The table lists density of states near the Fermi level and defect formation energy for 6 gallium vacancies, calculated with PBE in CP2K 2026.2.

```
crystal     crystal structure                                      defect  DOS within 0.4 eV of the Fermi level (states/eV per atom)  defect formation energy (eV)
Li4Ga2PdPt                R3m  Ga vacancy (8-fold site), cell of 31 atoms                                                       0.35                          1.83
Ga4PN3                   P3m1  Ga vacancy (site 2 of 4), cell of 31 atoms                                                       0.10                          0.60
AlGaNi2               Heusler                Ga vacancy, cell of 31 atoms                                                       0.50                          1.76
Al2Ga2AsN3               P3m1  Ga vacancy (next to 1 N), cell of 31 atoms                                                       0.10                         -2.29
Ga4Sb3As                 P3m1  Ga vacancy (site 3 of 4), cell of 31 atoms                                                       0.24                          1.83
AlGa5Ru6                 Pmmm  Ga vacancy (site 2 of 3), cell of 23 atoms                                                       1.00                          3.04
```

In this table, a higher defect formation energy usually comes with a higher density of states near the Fermi level. An exception: the Ga vacancy in Ga4Sb3As has a higher defect formation energy than the Ga vacancy in AlGaNi2 (1.83 eV against 1.76 eV), yet its density of states near the Fermi level is lower (0.24 states/eV per atom against 0.50 states/eV per atom). No crystal in the table exceeds the Ga vacancy in AlGa5Ru6 in defect formation energy (3.04 eV), and none falls below the Ga vacancy in Al2Ga2AsN3 (-2.29 eV). The energies refer to neutral defects and to atoms taken from or returned to the pure elements.